**Crystals of two elements compared by longitudinal speed of sound, basal-plane thermal expansion coefficient at 300 K and Grüneisen parameter**

Using VASP 6.6.1 at the r2SCAN level, we have calculated the longitudinal speed of sound, basal-plane thermal expansion coefficient at 300 K and Grüneisen parameter of 11 crystals of two elements, and the table below sets them side by side.

```
crystal  structure  longitudinal speed of sound (km/s)  basal-plane thermal expansion coefficient at 300 K (×10⁻⁶/K)  Grüneisen parameter at 300 K
SiGe         P-6m2                                6.54                                                          3.93                           0.6
SiGe         P-3m1                                6.55                                                          3.93                           0.6
InAs      wurtzite                                4.15                                                          5.14                           0.7
MoP        WC type                                7.63                                                          5.71                           1.5
MoSi2       P6_222                                8.35                                                          7.66                           1.8
WSi2        P6_222                                6.78                                                          7.83                           1.9
VSe        WC type                                6.29                                                          9.99                           1.7
TaRh        P4/mmm                                4.98                                                         10.72                           2.4
La2O3        P-3m1                                5.16                                                         11.28                           2.1
HgSe        P3_221                                1.91                                                         24.27                           0.8
Mg2Ge       P4/nmm                                5.50                                                         27.65                           1.9
```

On the whole, crystals with a larger basal-plane thermal expansion coefficient at 300 K also tend to have a larger Grüneisen parameter, although the trend is not without exceptions. Looking closely, HgSe and WSi2 do not fit the pattern. The basal-plane thermal expansion coefficient at 300 K is 24.27 ×10⁻⁶/K for HgSe and 7.83 ×10⁻⁶/K for WSi2, while the Grüneisen parameter is 0.8 for HgSe and 1.9 for WSi2, so the Grüneisen parameter of HgSe is smaller.

The crystals Mg2Ge and TaRh also go against the tendency. With 27.65 ×10⁻⁶/K against 10.72 ×10⁻⁶/K, Mg2Ge has the larger basal-plane thermal expansion coefficient at 300 K of the two, but its Grüneisen parameter (1.9) is smaller than the 2.4 of TaRh. For the 4 crystals that contain silicon, the mean basal-plane thermal expansion coefficient at 300 K is 5.84 ×10⁻⁶/K, and for all the others it is 13.54 ×10⁻⁶/K.